The values in this table come from PBE calculations in VASP 6.6.1 and cover the volume per atom, density of states near the Fermi level and formation energy of 11 crystals of space group P3m1.

| crystal | volume per atom (Å³) | DOS within 0.2 eV of the Fermi level (states/eV per atom) | formation energy (eV/atom) |
|---|---|---|---|
| Ge2Sn3Pb | 33.602 | 0.201 | 0.156 |
| SiGe3Sn4 | 29.393 | 0.036 | 0.064 |
| Fe3Co7 | 11.110 | 1.102 | 0.060 |
| CuAgSnBi | 23.087 | 0.401 | 0.048 |
| Ge2Sn | 27.998 | 0.079 | 0.045 |
| In2Pd2Bi | 22.444 | 0.455 | -0.330 |
| GaCuSe2 | 23.048 | 0.193 | -0.404 |
| Al3CoNiRu | 12.448 | 0.455 | -0.646 |
| TaNbMoP3 | 15.472 | 0.406 | -0.867 |
| GaCuO2 | 12.558 | 0.414 | -1.037 |
| ZrTiWN3 | 10.604 | 0.481 | -1.090 |

A higher density of states near the Fermi level tends to go with a smaller volume per atom in this table. Ge2Sn3Pb departs from this tendency: its density of states near the Fermi level is higher than that of Ge2Sn (0.201 states/eV per atom against 0.079 states/eV per atom), yet its volume per atom is larger (33.602 Å³ against 27.998 Å³). ZrTiWN3 marks the lower end of the volume per atom values with 10.604 Å³, and Ge2Sn3Pb the upper end with 33.602 Å³. The 3 crystals that contain germanium have a mean volume per atom of 30.331 Å³, the others a mean of 16.346 Å³.